For 6 crystals of space group P3m1, the effective hole mass, minimum direct gap and volume per atom were calculated with AM05 using SIESTA 5.4.2 and are given below.

<table>
<tr><th>crystal</th><th>hole mass (mₑ)</th><th>minimum direct gap (eV)</th><th>volume per atom (Å³)</th></tr>
<tr><td>NaAsTeSe</td><td>0.2</td><td>0.68</td><td>34.40</td></tr>
<tr><td>Al5InAs6</td><td>0.3</td><td>1.14</td><td>24.16</td></tr>
<tr><td>ScBN2</td><td>1.0</td><td>1.96</td><td>9.99</td></tr>
<tr><td>Mg3CdO4</td><td>1.1</td><td>1.23</td><td>13.24</td></tr>
<tr><td>YAlN2</td><td>1.7</td><td>2.54</td><td>14.11</td></tr>
<tr><td>SiGe2PbO8</td><td>2.8</td><td>0.62</td><td>23.00</td></tr>
</table>

The volume per atom ranges from 9.99 Å³ for ScBN2 to 34.40 Å³ for NaAsTeSe. As a tendency, the minimum direct gap is smaller for the crystals with a larger volume per atom. NaAsTeSe and SiGe2PbO8 run against this tendency. The volume per atom is 34.40 Å³ for NaAsTeSe and 23.00 Å³ for SiGe2PbO8, but the minimum direct gap of NaAsTeSe, 0.68 eV, is larger than that of SiGe2PbO8, 0.62 eV.